**Calculated mean nearest-neighbour distance and Fermi velocity for a set of crystals of two elements**

The table lists mean nearest-neighbour distance and Fermi velocity for 9 crystals of two elements, calculated at the PBEsol level with GPAW.

```
crystal,mean nearest-neighbour distance (Å),mean Fermi velocity (×10⁵ m/s)
InSi (rock salt),2.7715,12.5
LiIn (CsCl type),2.8920,12.4
Li3Zn (I4/mmm),2.8007,8.2
HfN (wurtzite),2.1085,4.3
Pt2P (antifluorite),2.4695,3.8
AgRu (CsCl type),2.6869,3.7
Co3Pd (P-6m2),2.4644,3.0
CoPd (Pmma),2.5683,2.7
TiH2 (fluorite),1.8947,1.9
```

A larger mean nearest-neighbour distance tends to go with a higher Fermi velocity. An exception is CoPd: its mean nearest-neighbour distance is larger than that of HfN (2.5683 Å against 2.1085 Å), yet its Fermi velocity is lower (2.7 ×10⁵ m/s against 4.3 ×10⁵ m/s). Similar mean nearest-neighbour distance (2.7715 Å for InSi, 2.8007 Å for Li3Zn) does not imply similar Fermi velocity here: 12.5 ×10⁵ m/s against 8.2 ×10⁵ m/s.